**Mean nearest-neighbour distance and density of crystals of space group Imm2 that contain nitrogen**

Calculated mean nearest-neighbour distance and density are tabulated for 9 crystals of space group Imm2 that contain nitrogen. Calculations were done with PET-OMat-S in UPET. Mean atomic masses are taken from the formulas, not from the calculations.

| crystal | mean atomic mass (u) | mean nearest-neighbour distance (Å) | density (g/cm³) |
|---|---|---|---|
| Al3As2N | 40.80 | 2.1130 | 3.7 |
| Y2Sc2AlPN4 | 38.17 | 2.2151 | 4.3 |
| Sc2Al2InN5 | 32.87 | 2.1271 | 5.1 |
| Si3Ge3N8 | 29.59 | 1.8682 | 5.3 |
| Y2Sc2Ga3N7 | 41.07 | 2.1895 | 5.8 |
| HfTiCrN3 | 53.40 | 2.0947 | 8.7 |
| Zr2Hf2NbC3N2 | 69.64 | 2.2808 | 9.5 |
| TaNb3N4 | 64.46 | 2.2144 | 9.8 |
| CrWN2 | 65.96 | 2.0900 | 11.7 |

The density ranges from 3.7 g/cm³ for Al3As2N to 11.7 g/cm³ for CrWN2. A higher mean atomic mass mostly goes with a higher density here. The trend is not followed by Al3As2N and Si3Ge3N8. The mean atomic mass of Al3As2N is higher (40.80 u, against 29.59 u for Si3Ge3N8), while the density of Al3As2N, at 3.7 g/cm³, is lower than the 5.3 g/cm³ of Si3Ge3N8. Although the atoms of Al3As2N are heavier than those of Si3Ge3N8, Al3As2N is the less dense. The reason is the volume per atom: 18.2 Å³ against 9.3 Å³. Density being mass over volume per atom, the larger volume outweighs the heavier atoms.